## Band gap and mean nearest-neighbour distance in films with (010) faces

The table lists band gap and mean nearest-neighbour distance for 17 films with (010) faces. All values were calculated with r2SCAN in VASP.

| crystal | crystal structure | film | band gap (eV) | mean nearest-neighbour distance (Å) |
|---|---|---|---|---|
| W3Mo2(010) | Fmmm | 4.5 Å | 0.000 | 2.59 |
| Cu2GeSe3(010) | Imm2 | 5.8 Å | 0.000 | 2.34 |
| NbW(010) | Cmme | 6.8 Å | 0.000 | 2.74 |
| HfTiN2(010) | Pmmn | 6.6 Å | 0.000 | 2.12 |
| Ti3MoN2(010) | Imm2 | 4.1 Å | 0.000 | 2.01 |
| NiPtSiGe(010) | P2_1/m | 3.5 Å | 0.000 | 2.27 |
| Al2InBi2As(010) | Cm | 6.7 Å | 0.246 | 2.59 |
| OsP2(010) | Pnnm | 8.8 Å | 0.271 | 2.25 |
| Ga4Sb3As(010) | Cm | 6.4 Å | 0.283 | 2.55 |
| Ga2InSb3(010) | Imm2 | 20.2 Å | 0.655 | 2.68 |
| GaIn2SbAs2(010) | Cm | 8.6 Å | 1.201 | 2.55 |
| AlGa2As3(010) | Imm2 | 12.1 Å | 1.239 | 2.44 |
| Al2GaAs2P(010) | Imm2 | 11.9 Å | 1.431 | 2.39 |
| MgCd2C3N6(010) | C2/m | 10.3 Å | 2.652 | 1.48 |
| NaNO2(010) | Imm2 | 5.4 Å | 2.923 | 1.52 |
| PbSO3(010) | P2_1/m | 10.6 Å | 3.527 | 1.72 |
| CaCl2(010) | Pnnm | 16.2 Å | 5.873 | 2.72 |

Compare the two ends. NbW(010) shows the largest mean nearest-neighbour distance, 2.74 Å. MgCd2C3N6(010) shows the smallest mean nearest-neighbour distance, 1.48 Å. Compare mean nearest-neighbour distance with band gap. No clear pattern emerges in this table.